MACE 0.3.16 calculations with MACE-MPA-0 gave the minimum optical phonon frequency, longitudinal speed of sound, Debye temperature and elastic constant C11 of the 15 crystals of space group P-3m1 in the table.

| crystal | min. optical phonon at Γ (cm⁻¹) | longitudinal speed of sound (km/s) | elastic Debye temperature (K) | C11 (GPa) |
|---|---|---|---|---|
| Ti3C2N | 180.88 | 10.441 | 963.7 | 549.64 |
| CrMo3N4 | 106.54 | 8.844 | 741.0 | 638.48 |
| TiMo3N4 | 107.08 | 8.820 | 727.4 | 618.91 |
| Sc2GaN3 | 103.99 | 8.325 | 706.1 | 393.97 |
| LuScGa2O6 | 90.94 | 6.506 | 511.5 | 253.00 |
| Nb3CS2 | 36.84 | 6.147 | 433.0 | 276.16 |
| Li2SnN2 | 212.16 | 6.098 | 552.1 | 226.93 |
| Al3Co | 99.96 | 6.075 | 429.9 | 146.73 |
| LuGa2InO6 | 78.40 | 6.047 | 462.7 | 246.30 |
| AlGaAg2O4 | 54.04 | 5.948 | 448.3 | 241.47 |
| YGa2N3 | -147.98 | 5.734 | 366.0 | 256.61 |
| CoNiS2 | 11.48 | 4.863 | 240.8 | 161.99 |
| Sr2CaSe3 | 74.02 | 4.461 | 281.2 | 82.03 |
| LiNiSn2 | 116.41 | 3.259 | 223.1 | 75.11 |
| NiSn2 | 74.15 | 3.196 | 130.5 | 73.04 |

Of all entries, CrMo3N4 reaches the highest elastic constant C11, 638.48 GPa, while NiSn2 has the lowest elastic constant C11, 73.04 GPa. On the whole, the elastic constant C11 is higher for crystals whose longitudinal speed of sound is higher. Not every pair fits. Although the longitudinal speed of sound of Li2SnN2 is higher than that of YGa2N3 (6.098 km/s, 5.734 km/s), its elastic constant C11, 226.93 GPa, is lower than the 256.61 GPa of YGa2N3. Averaged over the 6 crystals that contain nitrogen, the elastic constant C11 is 447.42 GPa, against 172.87 GPa for the rest. Read negative phonon frequencies in the table as imaginary ones. One of them is enough to show that this form of the structure is not stable.